## Band gap and electron affinity for a set of films with (001) faces

For 14 films with (001) faces, band gap and electron affinity were computed with GPAW at the r2SCAN level and are collected below. Crystal structures were relaxed beforehand with PBE.

| crystal | crystal structure | film | band gap (eV) | electron affinity (eV) |
|---|---|---|---|---|
| SnSe(001) | rock salt | 12.0 Å | 0.7 | 3.570 |
| MgZnS2(001) | – | 10 Å, Zn at the surface | 0.7 | 5.146 |
| AgBr(001) | rock salt | 14.6 Å | 1.4 | 4.300 |
| BiS2(001) | C2/m | 22.0 Å | 1.4 | 3.822 |
| Mg3Si3Se2O7(001) | – | 7 Å, Se at the surface | 1.5 | 3.724 |
| Si(001) | diamond | 9.6 Å, H-capped | 1.5 | 3.719 |
| HfCdO3(001) | C2/m | 21.2 Å | 3.0 | 3.386 |
| TiO2(001) | P4_2/mnm | 5.9 Å | 3.1 | 4.111 |
| CaMgS2(001) | – | 10 Å, Ca at the surface | 3.1 | 1.690 |
| SiO2(001) | rutile | 8.1 Å | 3.3 | 3.893 |
| Rb5H4Cl(001) | I4/mmm | 6.2 Å | 3.4 | 0.395 |
| MgS(001) | – | 10 Å, Mg at the surface | 3.6 | 2.267 |
| NaBr(001) | rock salt | 9.1 Å | 5.0 | 1.710 |
| KF(001) | rock salt | 16.3 Å | 6.0 | 0.375 |

Among all entries, MgZnS2(001) has the largest electron affinity at 5.146 eV, while KF(001) has the smallest at 0.375 eV. The data show a tendency for electron affinity to be smaller where band gap is larger. An exception is TiO2(001), whose band gap of 3.1 eV exceeds that of SnSe(001) (0.7 eV), yet whose electron affinity (4.111 eV) is larger than that of SnSe(001) (3.570 eV).